Computed band gaps in crystals of four elements

For this exercise I calculated the band gaps of 8 crystals of four elements with PBEsol, running Quantum ESPRESSO, and collected the results in the table below. I did not calculate the mean atomic mass. It comes directly from the chemical formula.

\begin{tabular}{lrrr}
\hline
crystal & structure & mean atomic mass (u) & band gap (eV) \\
\hline
LiMn2NiSb2 & R3m & 70 & 0.00 \\
CdCu2SnS4 & I-4 & 61 & 0.00 \\
Sr4Li4Al3Sn & P3m1 & 48 & 0.00 \\
Y3Sc2InN6 & P3m1 & 46 & 0.42 \\
VCoNiSi3 & R3m & 42 & 0.40 \\
Al4As2PN & R3m & 38 & 0.00 \\
Sc3Al2GaN6 & C2/m & 29 & 0.92 \\
CaLiAlF6 & P-31m & 21 & 2.57 \\
\hline
\end{tabular}

As a rule, where the mean atomic mass is higher, the band gap is smaller. Compare Y3Sc2InN6 with Al4As2PN: with mean atomic mass values of 46 u and 38 u, the mean atomic mass of Y3Sc2InN6 is higher. Its band gap, however, is larger, at 0.42 eV against 0.00 eV. Measured band gaps are usually larger than those calculated with PBEsol. Calculations of this kind do not tell us whether all of these crystals can be made, and some of them exist only on paper.